## The elastic constant C13, density and elastic constant C33 of crystals of space group P3m1

For 10 crystals of space group P3m1, the elastic constant C13, density and elastic constant C33 were calculated with LDA using CP2K, and the results are gathered in the following table.

```json
[
  {"crystal": "Ga3AsP2", "C13 (GPa)": 40, "density (g/cm³)": 4.67, "C33 (GPa)": 174},
  {"crystal": "AlGaSbP", "C13 (GPa)": 32, "density (g/cm³)": 4.37, "C33 (GPa)": 153},
  {"crystal": "CdZnS2", "C13 (GPa)": 50, "density (g/cm³)": 4.69, "C33 (GPa)": 137},
  {"crystal": "Al2InSbAs2", "C13 (GPa)": 34, "density (g/cm³)": 4.70, "C33 (GPa)": 122},
  {"crystal": "GaAlSb2", "C13 (GPa)": 25, "density (g/cm³)": 5.03, "C33 (GPa)": 121},
  {"crystal": "Zn2CdSe3", "C13 (GPa)": 43, "density (g/cm³)": 5.62, "C33 (GPa)": 118},
  {"crystal": "LaAlAsP", "C13 (GPa)": 41, "density (g/cm³)": 4.10, "C33 (GPa)": 117},
  {"crystal": "AlIn2Sb2As", "C13 (GPa)": 30, "density (g/cm³)": 5.34, "C33 (GPa)": 101},
  {"crystal": "Ti2Se3S", "C13 (GPa)": 17, "density (g/cm³)": 5.20, "C33 (GPa)": 57},
  {"crystal": "Mo4Te7Se", "C13 (GPa)": 14, "density (g/cm³)": 7.79, "C33 (GPa)": 51}
]
```

The highest density in the table is found for Mo4Te7Se, namely 7.79 g/cm³, and the lowest for LaAlAsP, namely 4.10 g/cm³. On the whole, crystals with a higher density tend to have a lower elastic constant C33, although the tendency is not without exceptions. The comparison between CdZnS2 and LaAlAsP does not fit this picture. The density of CdZnS2 is 4.69 g/cm³, higher than the 4.10 g/cm³ of LaAlAsP, but the elastic constant C33 of CdZnS2 is higher, at 137 GPa compared with 117 GPa. Although the density of Ga3AsP2 (4.67 g/cm³) is almost identical to that of Al2InSbAs2 (4.70 g/cm³), the two differ markedly in elastic constant C33, with 174 GPa against 122 GPa. Averaging the density separately gives 6.20 g/cm³ for the 3 crystals that contain selenium and 4.70 g/cm³ for the rest of the table.